For 7 crystals of two elements, Fermi velocities were calculated with RPBE using GPAW 26.7.0. The results are given below. Structures used in these calculations had been relaxed with PBEsol. The column for mean atomic mass is derived from the composition alone.

| crystal | structure | mean atomic mass (u) | mean Fermi velocity (×10⁵ m/s) |
|---|---|---|---|
| CrAl2 | P6/mmm | 35 | 2.57 |
| CuO | P4_2/mmc | 40 | 2.94 |
| MgSc | CsCl type | 35 | 3.18 |
| AgO | P4_2/mmc | 62 | 3.56 |
| CoSi | rock salt | 44 | 4.72 |
| ZnTe | rock salt | 96 | 6.47 |
| TlBi | CsCl type | 207 | 11.68 |

On the whole, mean atomic mass follows Fermi velocity. Entries with a higher Fermi velocity mostly show a higher mean atomic mass. The tendency does not hold for MgSc compared with CuO. Although the Fermi velocity of MgSc is higher (3.18 ×10⁵ m/s against 2.94 ×10⁵ m/s), its mean atomic mass, 35 u, is lower than the 40 u of CuO. Of all entries, TlBi has the highest Fermi velocity, 11.68 ×10⁵ m/s, and CrAl2 the lowest, 2.57 ×10⁵ m/s.